**Computed values of density, volume per atom and formation energy: crystals that contain antimony**

This table contains calculated density, volume per atom and formation energy for 10 crystals that contain antimony. Method: r2SCAN-L. Program: VASP.

```
crystal            density (g/cm³)  volume per atom (Å³)  formation energy (eV/atom)
AuPd2SnSb (P3m1)              10.6                 20.30                      −0.252
CaAuSb (P6_3mc)                7.9                 25.15                      −0.843
AlGaInSb3 (I4mm)               5.9                 27.28                       0.004
GaIn4B3Sb8 (P3m1)              5.7                 27.73                       0.231
B3Sb2P (Cmc2_1)                5.4                 15.66                       0.104
B5SbAs4 (R3m)                  5.4                 14.66                       0.051
AlSb (NiAs type)               5.3                 23.36                       0.019
AlSb (Cm)                      4.8                 25.60                       0.141
BaSbH (R3m)                    4.7                 30.33                      −0.736
Sc2BiSbS4 (C2)                 4.7                 24.20                      −1.353
```

Of all entries, BaSbH has the largest volume per atom, 30.33 Å³, and B5SbAs4 the smallest volume per atom, 14.66 Å³. A relation between volume per atom and density cannot be made out from these values. Relation used: density = 1.6605 × (mean atomic mass in u) / (volume per atom in Å³), in g/cm³. Although CaAuSb and AlSb (Cm) are close in volume per atom, at 25.15 Å³ and 25.60 Å³, they differ clearly in density, at 7.9 g/cm³ and 4.8 g/cm³. Mean volume per atom: 19.35 Å³ for the 3 crystals that contain boron, 25.17 Å³ for the rest.